Effective electron mass and mean nearest-neighbour distance of crystals of four elements, computed values

Listed here are 7 crystals of four elements together with their effective electron mass and mean nearest-neighbour distance, which were computed with BLYP+D3 using SIESTA. The mean atomic mass needs no calculation of the crystal and is obtained from the formula alone.

```
crystal             electron mass (mₑ)  mean nearest-neighbour distance (Å)  mean atomic mass (u)
NaLaMg4P4 (P2/m)                 0.452                                 2.65                  38.3
NaLaMg4As4 (P2/m)                0.408                                 2.72                  55.9
Rb2K2Br2O (I4/mmm)               0.371                                 2.98                  60.7
Al2GaSb2As (I-4m2)               0.033                                 2.62                  73.7
NaLaMg4Sb4 (P2/m)                0.344                                 2.91                  74.6
AlInCu2Te4 (I-4)                 0.065                                 2.64                  97.4
NaLaMg4Bi4 (P2/m)                0.228                                 2.98                 109.5
```

The effective electron mass is largest for NaLaMg4P4, at 0.452 mₑ, and smallest for Al2GaSb2As, at 0.033 mₑ. The mean atomic mass and the effective electron mass tend to move in opposite directions: where the mean atomic mass is higher, the effective electron mass is mostly smaller.

NaLaMg4Bi4 and Al2GaSb2As go against this: NaLaMg4Bi4 has the higher mean atomic mass of the two (109.5 u against 73.7 u), yet its effective electron mass is larger (0.228 mₑ against 0.033 mₑ). Going down the group in the series NaLaMg4P4 0.452 mₑ, NaLaMg4As4 0.408 mₑ, NaLaMg4Sb4 0.344 mₑ, NaLaMg4Bi4 0.228 mₑ, the effective electron mass falls at each step. For the 4 crystals that contain lanthanum, the mean effective electron mass comes to 0.358 mₑ, and for the others to 0.156 mₑ.